For 9 films with (010) faces, the band gap, electron affinity and ionisation energy given below were obtained from LDA calculations performed in VASP 6.6.1. Geometries were taken from a prior relaxation with PBEsol.

```
crystal         crystal structure    film  band gap (eV)  electron affinity (eV)  ionisation energy (eV)
Pb5SeS4(010)                 Immm   5.9 Å            1.3                     3.2                    4.55
ZrInAgTe3(010)             P2_1/m   4.1 Å            1.0                     4.6                    5.57
Cd5Te4Se(010)                 R3m   4.5 Å            1.9                     3.7                    5.61
Al6As5P(010)                   Cm   6.0 Å            0.3                     5.3                    5.62
MgSnO2(010)                P2_1/m   5.3 Å            1.4                     3.3                    4.76
Pb3SeS2(010)                 Immm  12.0 Å            1.0                     3.7                    4.65
Ge3TeSeS(010)                  Cm   5.9 Å            0.5                     4.5                    4.99
HfSnO4(010)                  Cmmm  10.2 Å            1.3                     6.0                    7.29
Cd2SnO4(010)                 Pbam  10.0 Å            0.7                     5.6                    6.29
```

Among the entries, the highest ionisation energy belongs to HfSnO4(010), at 7.29 eV, and the lowest to Pb5SeS4(010), at 4.55 eV. The data show a tendency for the electron affinity to be larger in crystals whose ionisation energy is higher. Cd5Te4Se(010) and Ge3TeSeS(010) run counter to this trend. The ionisation energy is 5.61 eV for Cd5Te4Se(010) and 4.99 eV for Ge3TeSeS(010), whereas the electron affinity is 3.7 eV and 4.5 eV, so that the electron affinity of Cd5Te4Se(010) is smaller despite its higher ionisation energy. For Cd5Te4Se(010) and Al6As5P(010), the ionisation energy is almost the same (5.61 eV versus 5.62 eV), whereas the electron affinity differs distinctly (3.7 eV versus 5.3 eV).